## Volume per atom, formation energy and density of crystals of space group Cm

The following table contains calculated values: the volume per atom, formation energy and density of 8 crystals of space group Cm, obtained with PBE in CP2K.

```
crystal       volume per atom (Å³)  formation energy (eV/atom)  density (g/cm³)
In3AsP2                      27.70                     −0.2529            4.809
Al3Ga2Sb3As2                 27.63                     −0.2595            4.421
Ga8As7P                      23.58                     −0.3652            4.899
TaNbP2                       15.98                     −1.0033            8.721
Hf2TiPb3O9                   13.91                     −2.5124            9.312
In2SiGeO7                    13.01                     −1.8356            5.134
ScAlGa4N6                    12.14                     −0.8224            4.959
Al2GaN3                      11.04                     −1.1224            4.154
```

The highest formation energy is found for In3AsP2 and the lowest for Hf2TiPb3O9. In general, a higher formation energy goes together with a larger volume per atom.

An exception is ScAlGa4N6. Its formation energy of −0.8224 eV/atom exceeds the −2.5124 eV/atom of Hf2TiPb3O9, but its volume per atom, 12.14 Å³, is smaller than that of Hf2TiPb3O9, 13.91 Å³. The 3 crystals that contain arsenic have a mean formation energy of −0.2925 eV/atom, while the others have one of −1.4592 eV/atom.

PBE usually gives volumes slightly larger than measured, and hence densities that are slightly too low. Some of these crystals exist only on paper, and calculations of this kind do not show whether all of them can be made.